Set out below are the elastic constant C11 and density of 8 crystals that contain oxygen. Every value was calculated with VASP, using r2SCAN+rVV10.

| crystal | structure | C11 (GPa) | density (g/cm³) |
|---|---|---|---|
| Hf3NbO8 | Pm-3m | 583 | 9.975 |
| NbO | Pm-3m | 578 | 7.273 |
| KTaO3 | cubic perovskite | 473 | 7.019 |
| La3InO | Pm-3m | 133 | 7.002 |
| WO3 | P4/nmm | 359 | 6.945 |
| In2O | Pn-3m | 90 | 6.489 |
| RbNbO3 | cubic perovskite | 410 | 5.738 |
| ZrSiO4 | I-4m2 | 335 | 4.469 |

On the whole, crystals with a higher density also have a higher elastic constant C11, though the tendency is not without exceptions. The tendency does not hold for La3InO and RbNbO3. Although the density of La3InO is higher (7.002 g/cm³ as against 5.738 g/cm³), its elastic constant C11 of 133 GPa is lower than the 410 GPa of RbNbO3. Of the crystals in the table, Hf3NbO8 has the highest density, at 9.975 g/cm³, and ZrSiO4 the lowest, at 4.469 g/cm³. KTaO3 and La3InO have almost the same density (7.019 g/cm³ and 7.002 g/cm³), but clearly different elastic constants C11: 473 GPa and 133 GPa.